Computed minimum direct gap, layer spacing, mean nearest-neighbour distance and interlayer binding energy across sheets that contain selenium

Below are the calculated minimum direct gap, layer spacing, mean nearest-neighbour distance and interlayer binding energy of 6 sheets that contain selenium. All values were obtained with r2SCAN+D3(BJ) in VASP 6.6.1.

```
crystal                             form  minimum direct gap (eV)  layer spacing (Å)  mean nearest-neighbour distance (Å)  binding energy of the two layers (J/m²)
HfSeS                parallel, Se over S                     1.89               6.63                               2.5789                                     0.21
GaInSeS          turned 180°, Se over In                     1.73               8.15                               2.4907                                     0.25
Ga2TeSe    turned 180°, Se over a hollow                     1.38               8.26                               2.4967                                     0.25
SnSe2               parallel, Se over Sn                     1.19               6.38                               2.7114                                     0.26
BiSbTe2Se        turned 180°, Te over Se                     0.75              10.32                               3.0102                                     0.31
BiSbSe3          turned 180°, Se over Sb                     0.69               9.81                               2.8544                                     0.31
```

HfSeS shows the largest minimum direct gap, 1.89 eV, while BiSbSe3 shows the smallest minimum direct gap, 0.69 eV. In most cases, a higher interlayer binding energy goes with a smaller minimum direct gap.